Calculated volume per atom and density of crystals of space group Pnma

Here we compare 17 crystals of space group Pnma by their volume per atom and density. The values are not measured but calculated, with PET-MAD-S 1.6 in UPET 0.3.1.

| crystal | volume per atom (Å³) | density (g/cm³) |
|---|---|---|
| ZrGe | 18.92 | 7.19 |
| CaCO3 | 12.45 | 2.67 |
| PdSi | 14.73 | 7.58 |
| TaIrSi | 14.59 | 15.22 |
| BaCl2 | 29.65 | 3.89 |
| CoMoB | 10.06 | 9.11 |
| IrSi | 14.40 | 12.70 |
| LiMgN | 10.25 | 2.44 |
| SrSi2 | 25.79 | 3.09 |
| WPO5 | 14.10 | 4.96 |
| HfPtSi | 16.00 | 13.89 |
| ThO2 | 13.37 | 10.93 |
| YPt | 22.04 | 10.70 |
| Mg2SiO4 | 10.33 | 3.23 |
| PdGe | 16.21 | 9.17 |
| AgSbS | 26.95 | 5.37 |
| Cs2Te | 52.54 | 4.14 |

Looking down the column for volume per atom, we find the largest value for Cs2Te (52.54 Å³) and the smallest for CoMoB (10.06 Å³). Ordering the crystals by density does not bring any evident order to their volume per atom. Density follows directly from two quantities: the mean atomic mass and the volume per atom. Dividing the first, in u, by the second, in Å³, and multiplying by 1.6605 yields g/cm³.